The table lists longitudinal speed of sound and density for 7 crystals that contain germanium. All values were calculated with WC in SIESTA 5.4.2.

| crystal | longitudinal speed of sound (km/s) | density (g/cm³) |
|---|---|---|
| GeSn (NiAs type) | 3.4 | 6.5 |
| ZnGeAs2 (I-42d) | 4.9 | 5.2 |
| GeO2 (P3_121) | 4.0 | 4.3 |
| SiGe (P-6m2) | 6.2 | 3.8 |
| SiGe (zinc blende) | 6.4 | 3.8 |
| Mg8SiGe3 (Pm-3m) | 6.5 | 2.8 |
| Mg8Si3Ge (Pm-3m) | 7.4 | 2.3 |

At the top of the range in longitudinal speed of sound stands Mg8Si3Ge with 7.4 km/s. At the bottom stands GeSn with 3.4 km/s. On the whole, longitudinal speed of sound runs against density: where the density is higher, the longitudinal speed of sound tends to be lower. ZnGeAs2 and GeO2 go against this: ZnGeAs2 has the higher density of the two (5.2 g/cm³ against 4.3 g/cm³), yet its longitudinal speed of sound is higher, 4.9 km/s against 4.0 km/s. Split by whether they contain silicon, the crystals differ in mean longitudinal speed of sound: 6.6 km/s for those 4, 4.1 km/s for the others.